Using ABINIT 10.8.3 at the PBE level, we obtained the minimum direct gaps of 10 crystals of three elements, as listed below. For the geometries, we relied on an earlier relaxation with PBE+D3(BJ). The mean atomic mass is not a calculated quantity but follows directly from the chemical formula.

| crystal | mean atomic mass (u) | minimum direct gap (eV) |
|---|---|---|
| Mg3H4O5 (P-3m1) | 13 | 4.12 |
| YIO (P4/nmm) | 77 | 3.64 |
| ZrHfCl8 (P2) | 55 | 3.62 |
| LuIO (P4/nmm) | 106 | 3.46 |
| LaIO (P4/nmm) | 94 | 3.20 |
| ZrHfI8 (P2) | 128 | 1.87 |
| Mo2Se3S (P3m1) | 77 | 1.19 |
| InAgI4 (P2/m) | 122 | 0.85 |
| WTeSe (P-6m2) | 130 | 0.72 |
| MoTeSe (P-6m2) | 101 | 0.66 |

Across the table, mean atomic mass and minimum direct gap broadly move in opposite directions. Exceptions do occur. LuIO has a higher mean atomic mass than Mo2Se3S (106 u against 77 u), yet its minimum direct gap is larger (3.46 eV against 1.19 eV). Averaged over the 4 crystals that contain oxygen, the minimum direct gap is 3.60 eV. The remaining ones average 1.49 eV.